### Table of distance to the site's neighbours and substitution energy for lead-doped crystals

Here we compare 13 lead-doped crystals. We calculate their distance to the site's neighbours and substitution energy with PBE, using CP2K.

```
crystal,crystal structure,defect,mean distance to neighbours (Å),substitution energy (eV)
LaSbTe,Cmme,"Pb-doped, +0.8% biaxial strain in the (110) plane, cell of 24 atoms",3.36,0.662
TiTaAl6,P4/mmm,"Pb-doped, cell of 32 atoms",2.93,2.534
AlPt,P2_13,"Pb-doped, cell of 32 atoms",2.79,3.272
Al3InC3,P-6m2,"Pb-doped, cell of 28 atoms",2.27,0.781
YAl3,Cu3Au type,"Pb-doped, cell of 32 atoms",3.13,0.850
NbZn2BiN4,Pm,"Pb-doped, −0.75% biaxial strain in the (010) plane, cell of 32 atoms",2.45,0.254
YBiO4,I4_1/amd,"Pb-doped, cell of 24 atoms",2.42,7.225
ScAlGa2N4,P-42m,"Pb-doped, cell of 32 atoms",2.33,3.691
VBi2AsO8,I-4,"Pb-doped, cell of 24 atoms",2.51,1.179
Zr2SeC,R-3m,"Pb-doped, cell of 28 atoms",2.56,4.711
SiSnC2,I-42d,"Pb-doped, cell of 32 atoms",2.27,1.273
SiGe,P-3m1,"Pb-doped, cell of 32 atoms",2.61,1.321
MnPtSb,half-Heusler,"Pb-doped, cell of 24 atoms",2.78,0.804
```

A similar distance to the site's neighbours does not guarantee a similar substitution energy: Pb-doped NbZn2BiN4 and Pb-doped YBiO4 give 2.45 Å and 2.42 Å, but 0.254 eV and 7.225 eV. Knowing the distance to the site's neighbours of a crystal in this table tells us little about its substitution energy. If we take the 3 crystals that contain carbon, their distance to the site's neighbours averages 2.37 Å. The rest average 2.73 Å.

The defect energies assume neutral defects and atoms exchanged with the pure elements.